Listed in the table are the Debye temperature, elastic constant C44 and elastic constant C33 of 7 crystals that contain oxygen, computed with SevenNet-l3i5 using the SevenNet 0.13.0 code.

| crystal | structure | elastic Debye temperature (K) | C44 (GPa) | C33 (GPa) |
|---|---|---|---|---|
| KLaHf2O6 | P4/mmm | 472 | 71.5 | 341.72 |
| Mn2ZnCdO4 | P4/mmm | 398 | 53.3 | 196.95 |
| Ca2TiNbO6 | P4/mmm | 598 | 52.0 | 331.05 |
| Ba2CeNbO6 | P4/mmm | 405 | 46.8 | 229.72 |
| ZrTiGe2O6 | P4/mmm | 505 | 39.8 | 297.12 |
| CaZn5O6 | P-4m2 | 310 | 18.0 | 133.75 |
| Al2PbB2O7 | R32 | 384 | 14.0 | 133.60 |

Of all the crystals in the table, Ca2TiNbO6 has the highest Debye temperature, at 598 K, and CaZn5O6 the lowest Debye temperature, at 310 K. The elastic constant C33 follows the Debye temperature fairly well here. In most pairs of crystals, the one with the higher Debye temperature also has the higher elastic constant C33. Look at Ca2TiNbO6 and KLaHf2O6 to see that the rule is not strict: Ca2TiNbO6 has a higher Debye temperature (598 K against 472 K), but a lower elastic constant C33 (331.05 GPa against 341.72 GPa).